# Density of states near the Fermi level and substitution energy across lead-doped crystals that contain phosphorus, computed values

The table below lists the density of states near the Fermi level and substitution energy of 6 lead-doped crystals that contain phosphorus, all calculated with PBEsol in the unnamed code.

| crystal | crystal structure | defect | DOS within 0.4 eV of the Fermi level (states/eV per atom) | substitution energy (eV) |
|---|---|---|---|---|
| Cr2WP3 | P-6m2 | Pb-doped, cell of 24 atoms | 0.6 | 6.383 |
| MoP | WC type | Pb-doped, cell of 36 atoms | 0.4 | 6.073 |
| MgPt5P | P4/mmm | Pb-doped, cell of 28 atoms | 0.3 | 2.199 |
| GaPt5P | P4/mmm | Pb-doped, cell of 28 atoms | 0.2 | 1.844 |
| In3Sb2P | P3m1 | Pb-doped, cell of 24 atoms | 0.1 | 0.887 |
| In5P3N2 | R3m | Pb-doped, cell of 30 atoms | 0.1 | 1.145 |

In the substitution energy column the two ends are Pb-doped Cr2WP3 and Pb-doped In3Sb2P: Pb-doped Cr2WP3 has the highest substitution energy with 6.383 eV, and Pb-doped In3Sb2P the lowest substitution energy with 0.887 eV. The substitution energy and the density of states near the Fermi level broadly move together here. Where the substitution energy is higher, the density of states near the Fermi level is mostly higher too.

Each defect is neutral, and its energy is counted for atoms exchanged with the pure elements.